Debye temperature and Young's modulus computed for a set of crystals that contain oxygen

For 11 crystals that contain oxygen, the Debye temperature and Young's modulus were calculated with SevenNet-l3i5 using SevenNet, and the results are given below.

```
crystal             elastic Debye temperature (K)  Young's modulus (GPa)
Ba2Sr2P2O (I4/mmm)                         247.40                  58.34
Ca2TaBiO6 (P2_1/c)                         389.61                 137.33
GeCO4 (I-4)                                470.14                  91.01
YNbO4 (P2/c)                               474.29                 155.49
SiGeSnPbO8 (P2)                            487.35                 194.78
LuAlGa2O6 (R3)                             500.76                 196.34
Sr2AlBiO6 (P4/mmm)                         508.37                 206.28
Si2CSO (Cc)                                544.91                 100.01
ScAlGa2O6 (Cm)                             582.55                 181.37
CaZrO3 (Imma)                              594.70                 205.14
LaScAl2O6 (Fm-3m)                          701.74                 288.49
```

At 288.49 GPa, LaScAl2O6 showed the highest Young's modulus of the table. Ba2Sr2P2O showed the lowest Young's modulus, at 58.34 GPa. A higher Debye temperature generally went together with a higher Young's modulus. Si2CSO and SiGeSnPbO8 did not follow this tendency. Si2CSO had the higher Debye temperature of the two (544.91 K against 487.35 K), but its Young's modulus of 100.01 GPa was lower than the 194.78 GPa of SiGeSnPbO8. Of the entries, 4 contain aluminium. Their mean Young's modulus was 218.12 GPa, compared with 134.59 GPa for the others.